The table holds calculated elastic constant C44, elastic constant C12 and mean nearest-neighbour distance. It covers 10 crystals of space group R3m. The method is PET-OMAD-S, and the program is UPET 0.3.1.

<table>
<tr><th>crystal</th><th>C44 (GPa)</th><th>C12 (GPa)</th><th>mean nearest-neighbour distance (Å)</th></tr>
<tr><td>RbLaAsCl</td><td>19</td><td>23</td><td>3.07</td></tr>
<tr><td>InAg3Au</td><td>39</td><td>96</td><td>2.86</td></tr>
<tr><td>AlGa3Bi4</td><td>15</td><td>29</td><td>2.74</td></tr>
<tr><td>In5Sb4P</td><td>18</td><td>29</td><td>2.73</td></tr>
<tr><td>Ge3Pb</td><td>16</td><td>34</td><td>2.53</td></tr>
<tr><td>Al3Ga2SbAs4</td><td>30</td><td>37</td><td>2.47</td></tr>
<tr><td>Si7Ge3Sn4</td><td>20</td><td>40</td><td>2.47</td></tr>
<tr><td>CdZnS2</td><td>21</td><td>47</td><td>2.37</td></tr>
<tr><td>Si3Pb2C5</td><td>62</td><td>91</td><td>1.98</td></tr>
<tr><td>Si7PbC8</td><td>112</td><td>106</td><td>1.90</td></tr>
</table>

- The mean nearest-neighbour distance ranges from 1.90 Å for Si7PbC8 to 3.07 Å for RbLaAsCl.
- Crystals with a larger mean nearest-neighbour distance mostly have a lower elastic constant C12.
- Compare InAg3Au with Al3Ga2SbAs4. The mean nearest-neighbour distance of InAg3Au, 2.86 Å, is larger than the 2.47 Å of Al3Ga2SbAs4. The elastic constant C12 of InAg3Au, 96 GPa, is higher than the 37 GPa of Al3Ga2SbAs4. This goes against the tendency.